The table below lists the lattice parameter b, density and lattice parameter a of 8 crystals of space group Amm2 that contain tellurium, calculated with PBE+D3(BJ) in the unnamed plane-wave code.

| crystal | b (Å) | density (g/cm³) | a (Å) |
|---|---|---|---|
| AlCuTe2 | 3.73 | 5.98 | 3.751 |
| LiAlTe2 | 3.79 | 4.75 | 3.851 |
| NaAlTe2 | 3.84 | 4.59 | 3.882 |
| AlAgTe2 | 3.90 | 6.21 | 3.907 |
| KAlTe2 | 3.91 | 4.27 | 3.886 |
| SrHfTe6 | 4.27 | 7.34 | 4.325 |
| BaZrTe6 | 4.32 | 6.81 | 4.309 |
| LaCeTe6 | 4.37 | 7.11 | 4.378 |

The density ranges from 4.27 g/cm³ for KAlTe2 up to 7.34 g/cm³ for SrHfTe6. The table suggests that the density generally follows the lattice parameter a: crystals whose lattice parameter a is larger mostly have a density that is higher too. The tendency does not hold for KAlTe2 and AlCuTe2. With a larger lattice parameter a (3.886 Å against 3.751 Å), KAlTe2 still has a lower density (4.27 g/cm³ against 5.98 g/cm³).